The following table gives band gap and volume per atom for 9 crystals of space group I4_1/a that contain oxygen. The values were obtained with r2SCAN, as implemented in VASP.

\begin{tabular}{lrr}
\hline
crystal & band gap (eV) & volume per atom (Å³) \\
\hline
BiAsO4 & 3.46 & 12.634 \\
SrMoO4 & 4.12 & 14.669 \\
HfSnO4 & 3.83 & 11.246 \\
YAsO4 & 4.76 & 11.700 \\
HfSiO4 & 5.51 & 9.622 \\
HfGeO4 & 4.94 & 10.256 \\
KIO4 & 3.13 & 17.075 \\
LaNbO4 & 4.65 & 14.118 \\
BaMoO4 & 4.46 & 16.747 \\
\hline
\end{tabular}

The volume per atom and the band gap tend to run in opposite directions: a larger volume per atom usually comes with a smaller band gap. LaNbO4 does not follow this tendency: its volume per atom is larger than that of HfSnO4 (14.118 Å³ compared with 11.246 Å³), yet its band gap is larger (4.65 eV compared with 3.83 eV). BiAsO4 and BaMoO4 form another exception. Although BaMoO4 has the larger volume per atom of the two, at 16.747 Å³ compared with 12.634 Å³, its band gap of 4.46 eV is larger than the 3.46 eV of BiAsO4. The mean band gap is 4.76 eV for the 3 crystals that contain hafnium and 4.10 eV for all others.